Below are the elastic constant C12 and density of 12 crystals of two elements. All values come from rSCAN calculations run in VASP 6.6.1.

\begin{tabular}{lrr}
\hline
crystal & C12 (GPa) & density (g/cm³) \\
\hline
BaTe (rock salt) & 9.16 & 4.9 \\
BaS (rock salt) & 16.62 & 4.2 \\
PbS (rock salt) & 18.78 & 7.5 \\
Si2Ge (I4\_1/amd) & 26.81 & 3.4 \\
ZrAs (rock salt) & 33.51 & 6.8 \\
CaO (rock salt) & 58.10 & 3.4 \\
CdO (rock salt) & 112.60 & 8.1 \\
ZrC (zinc blende) & 137.36 & 5.2 \\
TiPd3 (Cu3Au type) & 155.73 & 10.3 \\
TiC (zinc blende) & 157.87 & 3.8 \\
VN (rock salt) & 178.40 & 6.3 \\
GeO2 (rutile) & 204.52 & 6.2 \\
\hline
\end{tabular}

Of all entries, GeO2 has the highest elastic constant C12 (204.52 GPa) and BaTe the lowest (9.16 GPa). No clear connection between the elastic constant C12 and the density appears in these data. TiPd3 and TiC show that a similar elastic constant C12 need not mean a similar density. The elastic constants C12 are 155.73 GPa and 157.87 GPa, the densities 10.3 g/cm³ and 3.8 g/cm³.